Calculated Debye temperature, maximum atomic spin moment and mean nearest-neighbour distance of crystals that contain iron

We report here the Debye temperature, maximum atomic spin moment and mean nearest-neighbour distance of 7 crystals that contain iron. Each value comes from a PBE calculation run in the unnamed plane-wave code.

| crystal | structure | elastic Debye temperature (K) | max. spin moment of an atom (μB) | mean nearest-neighbour distance (Å) |
|---|---|---|---|---|
| La2FeBiO6 | R-3 | 318.1 | 3.772 | 2.1557 |
| Na2MnFeF6 | C2/m | 331.9 | 4.203 | 2.1485 |
| Sr2HfFeO6 | Fm-3m | 537.6 | 1.561 | 2.0904 |
| CaLaFe2O6 | Fm-3m | 576.1 | 2.584 | 2.0681 |
| K2MgFeF6 | C2/m | 396.7 | 3.395 | 2.1882 |
| FeMo | CsCl type | 372.0 | 1.959 | 2.6053 |
| FeF2 | rutile | 398.0 | 3.313 | 1.9948 |

The highest Debye temperature in the table belongs to CaLaFe2O6, at 576.1 K, and the lowest to La2FeBiO6, at 318.1 K. When the crystals are compared pairwise, the one with the larger maximum atomic spin moment mostly has the lower Debye temperature. Against this trend, FeF2 has a larger maximum atomic spin moment than FeMo (3.313 μB versus 1.959 μB), and still the Debye temperature of FeF2 is higher: 398.0 K against 372.0 K. Among the entries, 3 contain oxygen. Their mean Debye temperature is 477.3 K, compared with 374.6 K for the rest.